Band gap and electron affinity for a set of films with (110) faces

The table lists the band gap and electron affinity of 9 films with (110) faces, calculated with PBE+D3 in SIESTA. The geometries come from an earlier relaxation with PBEsol.

| crystal | crystal structure | film | band gap (eV) | electron affinity (eV) |
|---|---|---|---|---|
| CsSrCl3(110) | Cmcm | 8.3 Å | 5.10 | 1.54 |
| LuPO4(110) | I4_1/amd | 9.6 Å | 4.72 | 2.61 |
| SiO2(110) | rutile | 5.9 Å | 3.96 | 4.17 |
| Cs2InAgF6(110) | Fm-3m | 9.6 Å | 2.33 | 3.53 |
| NaAgO(110) | I4/mmm | 6.6 Å | 1.64 | 2.17 |
| Ag3IBr2(110) | I4/mmm | 11.6 Å | 1.32 | 3.89 |
| Rb2Se3(110) | Cmc2_1 | 12.5 Å | 0.98 | 2.63 |
| AlSb(110) | zinc blende | 10.9 Å | 0.49 | 4.18 |
| AlAs(110) | zinc blende | 6.0 Å | 0.25 | 4.98 |

The band gap mostly falls as the electron affinity rises: a larger electron affinity tends to come with a smaller band gap. Compare SiO2(110) and Rb2Se3(110): the electron affinity is 4.17 eV against 2.63 eV, so larger for SiO2(110), but the band gap of SiO2(110), 3.96 eV, is larger than the 0.98 eV of Rb2Se3(110).